## Substitution energy, distance to the site's neighbours and change in volume per atom of phosphorus-doped crystals

This table holds substitution energy, distance to the site's neighbours and change in volume per atom for 10 phosphorus-doped crystals, each obtained from SevenNet-l3i5+D3(BJ) calculations run in SevenNet.

| crystal | crystal structure | defect | substitution energy (eV) | mean distance to neighbours (Å) | change in volume (%) |
|---|---|---|---|---|---|
| BaTiO3 | Amm2 | P-doped, cell of 30 atoms | 6.347 | 2.27 | 5.61 |
| Hf2Se3S | P-3m1 | P-doped, cell of 36 atoms | 2.167 | 2.55 | −0.26 |
| Ga4InN5 | I-4 | P-doped, cell of 30 atoms | 1.922 | 2.23 | 3.70 |
| GaIn3Se3S | P3m1 | P-doped, cell of 32 atoms | 1.784 | 2.51 | 0.62 |
| ZrHf3Se8 | P-3m1 | P-doped, cell of 36 atoms | 1.635 | 2.54 | −0.61 |
| Ga3InSeS3 | P3m1 | P-doped, cell of 32 atoms | 1.437 | 2.30 | 0.01 |
| CuInS2 | P-4m2 | P-doped, cell of 32 atoms | 1.078 | 2.36 | 0.09 |
| MoS2 | P6_3/mmc | P-doped, +0.75% biaxial strain in the (0001) plane, cell of 24 atoms | 1.063 | 2.41 | −0.44 |
| Cd2TeSe | P3m1 | P-doped, cell of 36 atoms | 0.995 | 2.51 | −1.54 |
| Sb4Se3SI4 | Pm | P-doped, cell of 24 atoms | 0.869 | 2.61 | −1.39 |

As a rule, the entries with larger changes in volume per atom show smaller distances to the site's neighbours. Counterexample: P-doped Hf2Se3S, change in volume per atom −0.26 %, distance to the site's neighbours 2.55 Å, against P-doped Cd2TeSe, change in volume per atom −1.54 %, distance to the site's neighbours 2.51 Å. The change in volume per atom is larger for P-doped Hf2Se3S, the distance to the site's neighbours larger. The distance to the site's neighbours is largest for P-doped Sb4Se3SI4 at 2.61 Å and smallest for P-doped Ga4InN5 at 2.23 Å. For the remaining entries the mean distance to the site's neighbours is 2.32 Å, against 2.50 Å for the 6 that contain selenium. All defects are taken as neutral, and the energies refer to atoms exchanged with the pure elements.